# Transverse speed of sound and volume per atom across crystals that contain titanium

For 9 crystals that contain titanium, transverse speed of sound and volume per atom were calculated with r2SCAN using the unnamed plane-wave code. The results are tabulated below.

```
crystal,transverse speed of sound (km/s),volume per atom (Å³)
ZrHfTi2N4 (P4mm),4.55,10.818
TiSnO4 (Cmmm),4.38,11.253
ZrHf2TiN4 (I-4m2),4.10,11.282
Hf2TiC2N (P-3m1),4.33,11.480
Ti2Co3PtIr2 (C2/m),3.42,13.018
TiNbB (P3m1),3.47,14.486
TiTaMoP3 (P3m1),3.83,15.177
TiW2 (CdI2 type),2.46,15.927
Ti2InGe (P6_3/mmc),2.83,19.397
```

The largest volume per atom is found for Ti2InGe and the smallest volume per atom for ZrHfTi2N4, at 19.397 Å³ and 10.818 Å³. In most cases, the volume per atom decreases as the transverse speed of sound increases. TiTaMoP3 departs from this. Its transverse speed of sound is higher than that of Ti2Co3PtIr2 (3.83 km/s against 3.42 km/s), yet its volume per atom is larger (15.177 Å³ against 13.018 Å³). The 3 crystals that contain hafnium have a mean volume per atom of 11.193 Å³, the others one of 14.876 Å³.